For each of 11 crystals of space group Pmmm that contain nickel, net spin moment per atom, degree of spin polarisation near the Fermi level, Fermi velocity and density of states near the Fermi level are given. These were obtained with WC, run in FLEUR. Prior to these calculations, all structures had been relaxed with PBE.

| crystal | net moment per atom (μB) | degree of spin polarisation (%) | mean Fermi velocity (×10⁵ m/s) | DOS within 0.2 eV of the Fermi level (states/eV per atom) |
|---|---|---|---|---|
| MnFeNiPd | 1.8 | 55.6 | 2.875 | 1.037 |
| MnCoNiPd | 1.5 | 30.2 | 2.527 | 1.149 |
| FeCoNiPt | 1.4 | 50.6 | 3.440 | 0.716 |
| MnNi2Pt | 1.2 | 8.4 | 2.213 | 1.318 |
| MnNiPdPt | 1.2 | 2.5 | 3.047 | 0.937 |
| FeNiPdPt | 1.2 | 54.0 | 3.227 | 0.863 |
| MnZnNi2 | 1.1 | 4.8 | 4.429 | 0.450 |
| Ni2PdPt | 0.5 | 63.7 | 2.466 | 1.544 |
| NiPdPt2 | 0.4 | 34.5 | 2.672 | 1.625 |
| CoNiRu2 | 0.3 | 5.2 | 3.370 | 1.306 |
| Ni2CuIr | 0.1 | 5.2 | 1.989 | 1.463 |

At 4.429 ×10⁵ m/s, the Fermi velocity of MnZnNi2 is the highest in the table. The lowest is that of Ni2CuIr, at 1.989 ×10⁵ m/s. Where the density of states near the Fermi level is higher, the Fermi velocity is usually lower. Against this trend, the Fermi velocity of NiPdPt2 (2.672 ×10⁵ m/s) is higher than that of MnNi2Pt (2.213 ×10⁵ m/s), even though the density of states near the Fermi level of NiPdPt2 (1.625 states/eV per atom) is higher than that of MnNi2Pt (1.318 states/eV per atom). One more exception concerns CoNiRu2 and MnFeNiPd. The density of states near the Fermi level is higher for CoNiRu2 (1.306 states/eV per atom) than for MnFeNiPd (1.037 states/eV per atom), while the Fermi velocity of CoNiRu2 (3.370 ×10⁵ m/s) is higher than that of MnFeNiPd (2.875 ×10⁵ m/s).